In this exercise we look at 14 crystals that contain tellurium. Their bulk modulus and volume per atom were calculated with PET-OMat-S, using UPET 0.3.1, and are listed in the table.

```
crystal        structure  bulk modulus (GPa)  volume per atom (Å³)
Ba2MnTeO6          Fm-3m              113.20                  14.5
CoNiTe2             R-3m               86.03                  18.5
Ge4Te2SeS           P2/m               49.25                  24.2
Zn4Cd4TeSeS6        Fmm2               54.98                  24.6
Zn3Te2Se            C222               51.51                  24.8
Zn3Cd3TeSe3S2         Cm               49.05                  26.3
Mg4TeSe2S             Pm               43.40                  27.6
ZrCu2PbTe4            Pm               49.18                  28.0
Mg5HgTeSe5          P3m1               42.08                  28.8
Ge6SnPbTe8            Cm               30.77                  30.0
K3TeF              Pm-3m               19.56                  30.3
ZnHg4Te3S2           R3m               39.29                  31.4
Mg2ZnHgTe4            Cm               35.36                  33.8
Sr3Te2Se           P-6m2               33.86                  36.0
```

On the whole, the bulk modulus is lower where the volume per atom is larger. ZnHg4Te3S2 goes against this tendency. Its volume per atom is larger than that of Ge6SnPbTe8 (31.4 Å³ against 30.0 Å³), yet its bulk modulus, 39.29 GPa, is higher than the 30.77 GPa of Ge6SnPbTe8. At the top of the range of bulk modulus is Ba2MnTeO6 with 113.20 GPa. At the bottom is K3TeF with 19.56 GPa.